The table below lists 20 arsenic-doped crystals that contain phosphorus with their change in volume per atom and substitution energy, all calculated with PET-OMat-S in UPET 0.3.1.

| crystal | crystal structure | defect | change in volume (%) | substitution energy (eV) |
|---|---|---|---|---|
| Na4HgP2 | R-3m | As-doped, cell of 28 atoms | 1.03 | -0.097 |
| Al3In3Sb4P2 | P3m1 | As-doped, cell of 36 atoms | 0.61 | -0.095 |
| CdSnSbP | R3m | As-doped, cell of 28 atoms | 0.71 | -0.077 |
| Al2In2SbP3 | Pm | As-doped, cell of 32 atoms | 0.76 | 0.103 |
| CaP | P-62m | As-doped, cell of 72 atoms | 0.28 | 0.111 |
| BaPd2P2 | Fmmm | As-doped, cell of 30 atoms | 0.52 | 0.117 |
| SrZn2P2 | P-3m1 | As-doped, cell of 30 atoms | 0.82 | 0.138 |
| LiMgP | half-Heusler | As-doped, cell of 48 atoms | 0.60 | 0.146 |
| AlGa2In2P5 | I-4m2 | As-doped, cell of 50 atoms | 0.46 | 0.146 |
| Zn2PBr | R3m | As-doped, +1% biaxial strain in the (0001) plane, cell of 28 atoms | 0.00 | 0.199 |
| GaP | zinc blende | As-doped, cell of 32 atoms | 0.81 | 0.229 |
| PtP2 | Pa-3 | As-doped, cell of 48 atoms | 0.56 | 0.457 |
| ZrRuP | P-62m | As-doped, cell of 27 atoms | 0.93 | 0.861 |
| TaNbMoP3 | R3 | As-doped, cell of 24 atoms | 0.91 | 0.871 |
| MnNiP | P-62m | As-doped, cell of 27 atoms | 1.82 | 0.969 |
| InTlP2S7 | C2 | As-doped, cell of 33 atoms | 1.27 | 1.099 |
| NiSi3P4 | I-42m | As-doped, cell of 32 atoms | 1.34 | 1.309 |
| HfPN3 | Amm2 | As-doped, cell of 30 atoms | 1.76 | 2.552 |
| Li3PO4 | Pmn2_1 | As-doped, cell of 32 atoms | 2.30 | 3.997 |
| TaPO5 | C2/c | As-doped, cell of 28 atoms | 2.66 | 4.071 |

For the substitution energy, the two extremes are As-doped TaPO5, at 4.071 eV, and As-doped Na4HgP2, at -0.097 eV. Crystals with a higher substitution energy mostly have a larger change in volume per atom as well, although this is a tendency rather than a strict rule. Compare As-doped Zn2PBr with As-doped Na4HgP2. Although the substitution energy of As-doped Zn2PBr (0.199 eV) is higher than that of As-doped Na4HgP2 (-0.097 eV), the change in volume per atom of As-doped Zn2PBr (0.00 %) is smaller than that of As-doped Na4HgP2 (1.03 %). We treat the defects as neutral, and we take the pure elements as the reservoir for atoms that are added or removed.